Here we look at 16 crystals of space group Pnma that contain iron. Their volume per atom and maximum atomic spin moment were calculated in VASP 6.6.1 with PBE, and the table below shows the results.

| crystal | volume per atom (Å³) | max. spin moment of an atom (μB) |
|---|---|---|
| Fe2Hg3Sn2 | 22.9 | 2.6 |
| La2AlFe2Sn | 21.6 | 2.0 |
| LuFeSi2 | 15.2 | 0.0 |
| LaGaFe5 | 15.0 | 2.4 |
| ZrFeP | 14.0 | 0.0 |
| HfFeP | 13.6 | 0.0 |
| NbFeSi | 13.6 | 0.0 |
| TaFeSi | 13.4 | 0.0 |
| VFeSi | 12.2 | 0.2 |
| YFeB2 | 11.6 | 1.1 |
| CrFeP | 11.3 | 2.0 |
| MnFeP | 11.2 | 2.5 |
| LiFePO4 | 10.6 | 3.6 |
| FeWB | 10.4 | 1.2 |
| FeCo2C | 9.3 | 2.1 |
| VFeBC | 8.3 | 0.0 |

The 4 crystals that contain silicon have a mean maximum atomic spin moment of 0.1 μB, while the others average 1.6 μB. For this set of crystals, the volume per atom neither rises nor falls in any recognisable way with the maximum atomic spin moment.